Films with (110) faces, band gap and ionisation energy

The table below lists 9 films with (110) faces with their band gap and ionisation energy. All values were calculated with HSE06@PBE in GPAW. For the geometry, we used structures that had already been relaxed with LDA.

\begin{tabular}{lrrrr}
\hline
crystal & crystal structure & film & band gap (eV) & ionisation energy (eV) \\
\hline
SiO2(110) & rutile & 8.8 Å & 5.6 & 9.057 \\
SrF2(110) & fluorite & 12.0 Å & 7.5 & 8.276 \\
ZrHfO4(110) & I4\_1/a & 3.5 Å & 5.5 & 7.137 \\
AlN(110) & zinc blende & 9.2 Å & 4.0 & 6.577 \\
MgO(110) & rock salt & 8.8 Å & 3.7 & 5.955 \\
KNa2AgH4(110) & – & 10 Å, Ag at the surface & 2.2 & 4.816 \\
KNaH2(110) & – & 10 Å, K at the surface & 3.8 & 4.479 \\
SrO(110) & rock salt & 5.4 Å & 2.5 & 4.023 \\
CsKO(110) & half-Heusler & 4.7 Å & 2.3 & 3.385 \\
\hline
\end{tabular}

On the whole, a larger band gap tends to come with a higher ionisation energy. This does not hold for SrO(110) and KNa2AgH4(110). The band gap of SrO(110) is larger (2.5 eV against 2.2 eV), but its ionisation energy of 4.023 eV is lower than the 4.816 eV of KNa2AgH4(110).